Listed below are 12 crystals that contain nitrogen with their densities of states near the Fermi level, as obtained from rev-vdW-DF2 calculations in CP2K. Lattice parameters and atomic positions come from an earlier relaxation with PBE. Mean atomic mass: obtained from the formula, not computed.

```
crystal,structure,DOS within 0.2 eV of the Fermi level (states/eV per atom),mean atomic mass (u)
Ti2Ta2CN,Pm,0.50,81
Hf2Ti2CN,Pm,0.56,80
TaNb2CN2,Immm,0.44,68
Zr2HfN3,I4/mmm,0.31,67
HfTiN2,Pmmn,0.37,64
Hf2Ti2CN3,R-3m,0.32,63
ZrHf2Ti2N5,Cm,0.40,61
ZrHfTiN3,P3m1,0.35,60
Ti2Nb2CN,Pm,0.49,51
NbVN2,Pmma,0.31,43
ZrTi2N3,P-3m1,0.37,38
Ti2V2CN,Pm,0.59,37
```

No clear relation between mean atomic mass and density of states near the Fermi level is seen in this table. The 6 crystals that contain carbon have a mean density of states near the Fermi level of 0.48 states/eV per atom, the remaining ones a mean of 0.35 states/eV per atom.